# Calculated band gap and effective hole mass of crystals of three elements

The following table holds calculated band gap and effective hole mass for 8 crystals of three elements. The calculations used PW91 and were run in Quantum ESPRESSO. All structures used here had first been relaxed with PBEsol.

| crystal | band gap (eV) | hole mass (mₑ) |
|---|---|---|
| Zn3PbS4 (P3m1) | 0.7 | 0.615 |
| Al2AsP (Cm) | 1.5 | 0.293 |
| MgZnSe2 (P3m1) | 1.7 | 0.348 |
| ScBN2 (P3m1) | 2.0 | 0.998 |
| PbZrO3 (P4mm) | 2.2 | 0.584 |
| AlBiO3 (R3c) | 2.9 | 1.542 |
| La2SO2 (P-3m1) | 3.1 | 1.593 |
| SiGeO4 (Cmmm) | 3.1 | 1.302 |

As a tendency, the band gap is larger in those crystals whose effective hole mass is larger. Zn3PbS4 and MgZnSe2 go against this tendency: Zn3PbS4 has the larger effective hole mass of the two (0.615 mₑ against 0.348 mₑ), yet its band gap, 0.7 eV, is smaller than that of MgZnSe2, 1.7 eV.

No crystal here exceeds La2SO2 in effective hole mass, and none falls below Al2AsP. Taking the 4 crystals that contain oxygen as a group, their mean effective hole mass is 1.255 mₑ, against 0.564 mₑ for all others.